### Band gaps of crystals that contain tin

The following table holds calculated values. It gives the band gaps for 8 crystals that contain tin. The calculations used LDA in GPAW. The structures used here were not relaxed with the same method. Their relaxation had been done with r2SCAN. The column for mean atomic mass needs no calculation. It is taken from the chemical formula.

| crystal | structure | mean atomic mass (u) | band gap (eV) |
|---|---|---|---|
| Si2GeSnO8 | Imm2 | 31.29 | 2.646 |
| Si9Sn | I-4 | 37.15 | 0.497 |
| YNbNi2Sn2 | R3m | 89.44 | 0.401 |
| Si5Sn | Imm2 | 43.19 | 0.239 |
| Ta4SnPbC4 | P3m1 | 109.78 | 0.000 |
| Sn7C | P-43m | 105.37 | 0.000 |
| Cu3Sn2Bi3 | P4mm | 131.87 | 0.000 |
| CdSn2As2 | R-3m | 99.93 | 0.000 |

As a rule, a higher mean atomic mass goes with a smaller band gap in this table. Compare YNbNi2Sn2 with Si5Sn. The mean atomic mass is higher for YNbNi2Sn2 (89.44 u against 43.19 u). The band gap is larger for YNbNi2Sn2 (0.401 eV against 0.239 eV). This runs against the tendency. 3 crystals in the table contain silicon. Their mean band gap is 1.127 eV. The mean for the other crystals is 0.080 eV.

Band gaps calculated with LDA are usually smaller than measured ones.